### Computed minimum optical phonon frequency, minimum direct gap, volume per atom and maximum zone-centre phonon frequency without LO shift for crystals that contain lead

We calculated the minimum optical phonon frequency, minimum direct gap, volume per atom and maximum zone-centre phonon frequency without LO shift of 8 crystals that contain lead with PBEsol in CP2K 2026.2 and list the results below.

```
crystal           min. optical phonon at Γ (cm⁻¹)  minimum direct gap (eV)  volume per atom (Å³)  max. phonon at Γ, no LO shift (cm⁻¹)
WSi3Pb3O12 (R3)                              51.7                    3.892                  16.5                                   994
Ti3WPb3O12 (R3)                              53.3                    3.524                  17.7                                   873
LuTaPb2O6 (R3)                               52.0                    1.628                  15.2                                   740
HfPbSO2 (P4/mmm)                            -99.1                    1.347                  17.1                                   455
Pb2SbBr (P3m1)                               50.4                    0.656                  38.8                                   119
Pb2SbI (P3m1)                                50.1                    0.568                  41.4                                   116
GePbTeS (R3m)                                60.9                    0.428                  26.9                                   183
BaPbO3 (Imma)                                54.8                    0.361                  16.5                                   570
```

WSi3Pb3O12 has the largest minimum direct gap in the table, at 3.892 eV, and BaPbO3 the smallest, at 0.361 eV. Crystals with a larger minimum direct gap tend to have a higher maximum zone-centre phonon frequency without LO shift as well.

One departure from this trend concerns Pb2SbBr and BaPbO3. Although the minimum direct gap of Pb2SbBr is larger (0.656 eV versus 0.361 eV), its maximum zone-centre phonon frequency without LO shift is lower (119 cm⁻¹ versus 570 cm⁻¹). A mean minimum direct gap of 2.150 eV is found for the 5 crystals that contain oxygen, compared with 0.551 eV for all others. The phonon frequencies listed here follow the usual convention: imaginary frequencies appear as negative values, and their presence means the structure is not stable as given.